Listed below are the band gaps of 11 crystals that contain lithium, as calculated in SIESTA with WC. Structural relaxation had been carried out beforehand with PBEsol, and the resulting structures were used without further change. Whereas the other quantities were calculated, the mean atomic mass is fixed by the chemical formula.

```
crystal	band gap (eV)	mean atomic mass (u)
Li2Pt (P6/mmm)	0.000	69.65
LiMn4AlSe8 (F-43m)	0.000	63.25
LiHg3 (P6_3/mmc)	0.000	152.18
BaLiGaP2 (I-4m2)	0.355	55.19
Li2CrCoO4 (C2/m)	0.714	23.60
Li3AgPCl (R3m)	2.059	32.52
Li8GeO6 (P6_3cm)	3.632	14.94
LiTaO3 (R3c)	3.635	47.18
Cs2LiScCl6 (R-3m)	3.771	53.04
Li8SiO6 (P6_3cm)	4.588	11.97
SrLi2SiO4 (P3_121)	4.749	24.20
```

Crystals with a larger band gap tend to have a lower mean atomic mass, although the relation is not strict. The tendency does not hold for Cs2LiScCl6 and Li2CrCoO4. The band gap is 3.771 eV for Cs2LiScCl6 and 0.714 eV for Li2CrCoO4, but the mean atomic mass of Cs2LiScCl6, 53.04 u, is higher than the 23.60 u of Li2CrCoO4.